# Calculated density of states near the Fermi level and work function for films that contain germanium

This data set lists the density of states near the Fermi level and work function of 17 films that contain germanium, all calculated with PBE in CP2K. All crystal structures in this set come from an earlier relaxation with PBEsol.

\begin{tabular}{lrrrr}
\hline
crystal & crystal structure & film & DOS within 0.2 eV of the Fermi level (states/eV per atom) & work function (eV) \\
\hline
Ca2Pd2Ge(100) & Fdd2 & 7.4 Å & 0.7 & 3.462 \\
LaCu2Ge2(100) & I4/mmm & 8.4 Å & 0.5 & 3.855 \\
ZrTiSi3Ge(100) & C2 & 8.7 Å & 0.5 & 4.062 \\
PdGe(001) & Pnma & 6.2 Å & 0.5 & 4.074 \\
PtGe4(101) & P4/nbm & 7.6 Å & 0.3 & 4.125 \\
Hf3Co2Ge3(001) & Cmcm & 13.2 Å & 0.7 & 4.444 \\
Si2GeC(11-20) & P3m1 & 8.6 Å & 0.2 & 4.548 \\
NiPdSiGe(100) & Pmn2\_1 & 6.8 Å & 0.4 & 4.562 \\
Si3Ge2C(11-20) & P3m1 & 7.3 Å & 0.2 & 4.590 \\
GeSn2C(10-10) & P6\_3mc & 10.1 Å & 0.5 & 4.613 \\
NiPd2IrGe2(001) & P-4m2 & 6.4 Å & 0.7 & 4.623 \\
Ni2SiGe(110) & Pmc2\_1 & 8.7 Å & 0.4 & 4.633 \\
CoMoGe2(100) & P2\_1 & 14.5 Å & 0.5 & 4.654 \\
PtGe2(001) & Pnnm & 4.4 Å & 0.5 & 4.727 \\
NiPtGe2(010) & P2\_1/c & 8.9 Å & 0.4 & 4.748 \\
Al6Ni5Ru5Ge4(110) & – & 10 Å, Ge at the surface & 0.4 & 4.755 \\
NiPtGe(100) & Pmmn & 7.0 Å & 0.7 & 4.788 \\
\hline
\end{tabular}

There is no clear connection between the work function and the density of states near the Fermi level among these crystals. With a work function of 4.755 eV for Al6Ni5Ru5Ge4(110) and 4.788 eV for NiPtGe(100), the two are close in this respect. Their density of states near the Fermi level, however, differs clearly, at 0.4 states/eV per atom against 0.7 states/eV per atom.